Calculations with HSE06 in VASP gave the band gap and mean nearest-neighbour distance shown below for 12 crystals that contain aluminium.

| crystal | band gap (eV) | mean nearest-neighbour distance (Å) |
|---|---|---|
| MgAl2O4 (spinel) | 7.20 | 1.9194 |
| Y2AlCu3O6 (C2/m) | 3.61 | 1.9160 |
| Al3InN4 (Pmm2) | 3.24 | 1.9182 |
| InAlN2 (Pna2_1) | 2.83 | 1.9511 |
| AlAgS2 (R-3m) | 2.68 | 2.3743 |
| Al2Ag2SO3 (C2) | 2.20 | 1.9869 |
| Al3As2P (I-4m2) | 2.13 | 2.4186 |
| AlBPN (P3m1) | 2.06 | 1.7650 |
| AlGaSe2 (I4/mcm) | 0.61 | 2.5776 |
| AlInTe2 (I4/mcm) | 0.28 | 2.8224 |
| AlGaIn2Te4 (I-42m) | 0.25 | 2.8270 |
| Al2Cu (I4/mcm) | 0.00 | 2.5238 |

Of all entries, MgAl2O4 has the largest band gap (7.20 eV). The smallest belongs to Al2Cu (0.00 eV). Crystals with a larger mean nearest-neighbour distance mostly have a smaller band gap.

The tendency does not hold for InAlN2 and AlBPN. Although InAlN2 has the larger mean nearest-neighbour distance, 1.9511 Å against 1.7650 Å, its band gap of 2.83 eV is larger than the 2.06 eV of AlBPN. The mean nearest-neighbour distance of MgAl2O4, 1.9194 Å, is close to that of InAlN2, 1.9511 Å. Their band gaps differ clearly: 7.20 eV against 2.83 eV.